Calculated electron affinity, ionisation energy and minimum direct gap for films with (11-20) faces

What follows is a table of 11 films with (11-20) faces. For each, the electron affinity, ionisation energy and minimum direct gap come from calculations with HSE06@PBE, carried out in GPAW. The crystal structures used here had been relaxed beforehand with a different method, PBE.

```
crystal            crystal structure    film  electron affinity (eV)  ionisation energy (eV)  minimum direct gap (eV)
LiNbO3(11-20)                    R3c  10.4 Å                    2.80                   7.839                     5.04
Y2O3(11-20)                    P-3m1  11.0 Å                    1.31                   5.545                     4.30
Ga2O3(11-20)                     R-3   5.1 Å                    4.86                   8.522                     3.76
MgZn3O4(11-20)                  P3m1   8.2 Å                    3.99                   7.340                     3.35
Zn2SeS(11-20)                    R3m   5.9 Å                    3.45                   6.602                     3.15
AlAgO2(11-20)                   R-3m   7.3 Å                    3.63                   6.301                     2.67
CdS(11-20)                  wurtzite  12.6 Å                    4.27                   6.732                     2.46
Al2GaSb2As(11-20)               P3m1   8.6 Å                    3.80                   5.199                     1.74
GaBP2(11-20)                    P3m1   8.8 Å                    4.00                   5.341                     1.74
LiGaAsI(11-20)                   R3m   6.2 Å                    3.89                   5.496                     1.61
AlGa2Sb3(11-20)                 P3m1   6.6 Å                    4.41                   5.002                     1.02
```

As a rule of thumb, the ionisation energy follows the minimum direct gap here. A crystal whose minimum direct gap is larger mostly has an ionisation energy that is higher. The tendency does not hold everywhere. Compared with CdS(11-20), Y2O3(11-20) has a larger minimum direct gap (4.30 eV against 2.46 eV) but a lower ionisation energy (5.545 eV against 6.732 eV). The largest minimum direct gap belongs to LiNbO3(11-20) (5.04 eV), while AlGa2Sb3(11-20) has the smallest (1.02 eV).